## Films that contain indium: ionisation energy, band gap and electron affinity

The ionisation energy, band gap and electron affinity shown here for 10 films that contain indium were not measured but calculated, with LDA as implemented in GPAW.

| crystal | crystal structure | film | ionisation energy (eV) | band gap (eV) | electron affinity (eV) |
|---|---|---|---|---|---|
| Sc2AlIn3N6(010) | C2/m | 14.3 Å | 4.3 | 0.60 | 3.666 |
| In5Sb3P2(110) | – | 11 Å, P at the surface | 4.9 | 0.31 | 4.612 |
| AlInCu2O4(010) | C2/m | 4.5 Å | 5.0 | 0.49 | 4.487 |
| GaIn2AsP2(010) | Imm2 | 6.1 Å | 5.0 | 0.36 | 4.687 |
| In3AsP2(110) | – | 12 Å, As at the surface | 5.1 | 0.90 | 4.204 |
| InAlSb2(11-20) | R3m | 4.4 Å | 5.2 | 1.20 | 3.963 |
| GaInTe2(11-20) | R-3m | 4.2 Å | 5.4 | 0.39 | 4.982 |
| In2O3(0001) | R-3c | 4.8 Å | 5.8 | 1.21 | 4.630 |
| InHO2(100) | Pmn2_1 | 9.8 Å | 6.8 | 1.81 | 4.996 |
| In2S3(0001) | R-3c | 8.7 Å | 7.0 | 1.66 | 5.312 |

The electron affinity and the ionisation energy tended to rise together: where the electron affinity was larger, the ionisation energy was usually higher as well. An exception to this tendency was In5Sb3P2(110): its electron affinity was larger than that of InAlSb2(11-20) (4.612 eV against 3.963 eV), yet its ionisation energy was lower (4.9 eV against 5.2 eV). The electron affinity ranged from 3.666 eV for Sc2AlIn3N6(010) to 5.312 eV for In2S3(0001). With values of electron affinity of 4.982 eV and 4.996 eV, GaInTe2(11-20) and InHO2(100) were almost alike in this respect, yet their ionisation energy was clearly different: 5.4 eV for GaInTe2(11-20) and 6.8 eV for InHO2(100).